Debye temperature, density, formation energy and elastic constant C33 of crystals that contain gallium, calculated

The table below lists Debye temperature, density, formation energy and elastic constant C33 for 11 crystals that contain gallium. All values were calculated with PET-MAD-S 1.6 in UPET.

| crystal | structure | elastic Debye temperature (K) | density (g/cm³) | formation energy (eV/atom) | C33 (GPa) |
|---|---|---|---|---|---|
| GaBP2 | P3m1 | 609 | 3.8 | -0.230 | 305.94 |
| Al3GaIn2N6 | P3m1 | 596 | 5.3 | -0.881 | 355.38 |
| CaScGaN2 | R3m | 588 | 4.3 | -1.171 | 223.99 |
| ScAl2GaS6 | R3 | 438 | 3.2 | -1.299 | 152.93 |
| LiGaPdH6 | P-31c | 433 | 4.0 | 0.055 | 98.05 |
| Hf2GaC | R-3m | 379 | 11.2 | -0.854 | 311.87 |
| GaInB2Sb2P2 | P3m1 | 373 | 5.2 | -0.027 | 213.54 |
| Y3GaCdS7 | P6_3 | 332 | 4.4 | -1.803 | 100.83 |
| Ga2TeS2 | I4_1md | 257 | 4.3 | -0.729 | 61.06 |
| Ga2InHg3C3 | P-62m | 247 | 9.3 | 0.671 | 128.74 |
| Ga5InSb6 | P3m1 | 234 | 5.5 | -0.225 | 95.60 |

Crystals with a higher Debye temperature mostly have a higher elastic constant C33 as well. CaScGaN2 and Hf2GaC do not fit. With 588 K against 379 K, CaScGaN2 has the higher Debye temperature. Its elastic constant C33, 223.99 GPa, is nonetheless lower than that of Hf2GaC, 311.87 GPa. A similar Debye temperature does not mean a similar elastic constant C33. Al3GaIn2N6 and CaScGaN2 show 596 K and 588 K, but 355.38 GPa and 223.99 GPa.